Below you will find linear thermal expansion coefficient at 300 K, Grüneisen parameter and density of 18 crystals of space group P-43m. The numbers come from PBEsol calculations run in VASP.

| crystal | linear thermal expansion at 300 K (×10⁻⁶/K) | Grüneisen parameter at 300 K | density (g/cm³) |
|---|---|---|---|
| MgCd3Te4 | 5 | 0.478 | 5.3 |
| Mg3ZnSe4 | 5 | 0.528 | 3.7 |
| In4Sb3As | 5 | 0.598 | 5.7 |
| Si3Sn5 | 5 | 0.601 | 4.9 |
| Zn3HgS4 | 6 | 0.752 | 5.3 |
| Be4Se3S | 7 | 0.839 | 3.9 |
| Zn4TeS3 | 7 | 0.853 | 4.7 |
| Li4MgZn3As4 | 16 | 1.308 | 4.3 |
| K7NaSe4 | 29 | 1.373 | 2.4 |
| Ti4Ni3PtGe4 | 8 | 1.526 | 7.7 |
| Hf4Ni4Ge3Sn | 8 | 1.543 | 10.7 |
| ZrHf3Ni4Sn4 | 8 | 1.562 | 10.1 |
| Zr3HfNi4Sn4 | 8 | 1.563 | 8.7 |
| TaNb3Ru4Sb4 | 6 | 1.622 | 9.8 |
| Sc4Ni3PdSb4 | 10 | 1.630 | 6.9 |
| YSc3Ni4Bi4 | 11 | 1.667 | 8.9 |
| LuY3Ni4Sb4 | 11 | 1.671 | 7.9 |
| Al3Ga5Au4 | 14 | 1.750 | 9.2 |

Sorting by Grüneisen parameter mostly sorts by density as well: crystals with a larger Grüneisen parameter generally show a higher density. K7NaSe4 goes against this: its Grüneisen parameter is larger than that of MgCd3Te4 (1.373 against 0.478), yet its density is lower (2.4 g/cm³ against 5.3 g/cm³). The 3 crystals that contain selenium have a mean density of 3.3 g/cm³, against 7.3 g/cm³ for the rest. The density is highest for Hf4Ni4Ge3Sn, at 10.7 g/cm³, and lowest for K7NaSe4, at 2.4 g/cm³.